## Computed volume per atom and density for a set of crystals of two elements

With the unnamed code, the volume per atom and density were computed at the PBE level for 9 crystals of two elements, which are collected in the following table. No calculation is required for the mean atomic mass, which is fixed by the formula.

\begin{tabular}{lrrrr}
\hline
crystal & structure & volume per atom (Å³) & density (g/cm³) & mean atomic mass (u) \\
\hline
Pt2C & antifluorite & 13.4 & 16.66 & 134.1 \\
Hf2Mo & P6/mmm & 19.4 & 12.91 & 151.0 \\
Hf5Te & P4/mmm & 26.1 & 10.81 & 170.0 \\
CdF2 & fluorite & 13.7 & 6.07 & 50.1 \\
Sn2F & Immm & 23.4 & 6.06 & 85.5 \\
In2Sb3 & Pm-3m & 36.6 & 5.39 & 119.0 \\
CsBe & CsCl type & 42.4 & 2.78 & 71.0 \\
SiF2 & fluorite & 13.4 & 2.73 & 22.0 \\
Na2Y & I4/mcm & 37.3 & 2.00 & 45.0 \\
\hline
\end{tabular}

Among the listed crystals, the density of Pt2C is highest and that of Na2Y is lowest, with 16.66 g/cm³ and 2.00 g/cm³ respectively. Crystals with a higher mean atomic mass tend to have a higher density as well. One deviation is found for Hf5Te and Pt2C. The mean atomic mass is 170.0 u for Hf5Te and 134.1 u for Pt2C, while the density is 10.81 g/cm³ and 16.66 g/cm³, so the density of Hf5Te is lower despite its higher mean atomic mass. Although the atoms of Hf5Te are heavier, it is the less dense of the two because they take up more room: 26.1 Å³ per atom against 13.4 Å³ for Pt2C.